Calculated bulk modulus, Young's modulus and mean nearest-neighbour distance of crystals of space group C222

For each of 19 crystals of space group C222, we calculated the bulk modulus, Young's modulus and mean nearest-neighbour distance with PET-OMat-S, using UPET, and the results are collected in the table below.

```
crystal       bulk modulus (GPa)  Young's modulus (GPa)  mean nearest-neighbour distance (Å)
TiVW2N2                   223.10                  220.0                                 2.05
TaMo2Si6                  194.32                  323.9                                 2.55
Lu2FeNi3B4C2              189.13                  170.7                                 1.85
Lu2Fe3NiB4C2              179.92                  192.5                                 1.85
Ta2VSi6                   179.72                  311.4                                 2.54
Hf2CoNi3Si4               177.24                  194.8                                 2.38
TaNb3Si8                  172.29                  299.2                                 2.57
TaNbV2O8                  167.20                  148.6                                 2.00
HfTa2Si6                  166.67                  278.6                                 2.60
ZrTiMo2O8                 165.57                  113.0                                 2.00
Nb3Si4As2                 158.14                  262.8                                 2.59
ZrHf2TaSi8                139.77                  236.3                                 2.62
ZrTiSi3Ge                 120.33                  207.9                                 2.63
V2Zn5In                    73.19                   41.0                                 2.73
HfNb2O6                    64.68                   28.1                                 1.93
AlGaIn4As2P4               60.44                   83.4                                 2.51
In2SbP                     54.63                   58.8                                 2.84
AuPdSn8                    49.97                   42.4                                 2.85
ZnCdHgSe3                  46.82                   48.3                                 2.60
```

Crystals with a higher Young's modulus tend to have a higher bulk modulus as well, although the trend is not strict. HfTa2Si6 and Lu2FeNi3B4C2 are an example that does not fit. Although the Young's modulus of HfTa2Si6 is higher (278.6 GPa, versus 170.7 GPa for Lu2FeNi3B4C2), its bulk modulus is lower (166.67 GPa, versus 189.13 GPa).

Nb3Si4As2 and Lu2Fe3NiB4C2 likewise do not follow this pattern. With 262.8 GPa, Nb3Si4As2 has a higher Young's modulus than Lu2Fe3NiB4C2, which has 192.5 GPa, but the bulk modulus of Nb3Si4As2 (158.14 GPa) is lower than that of Lu2Fe3NiB4C2 (179.92 GPa). If we separate out the 8 crystals that contain silicon, their Young's modulus averages 264.4 GPa, against 104.3 GPa for the others. At one end of the range is TaMo2Si6, whose Young's modulus is highest in the table at 323.9 GPa, and at the other end is HfNb2O6, whose Young's modulus is lowest, at 28.1 GPa.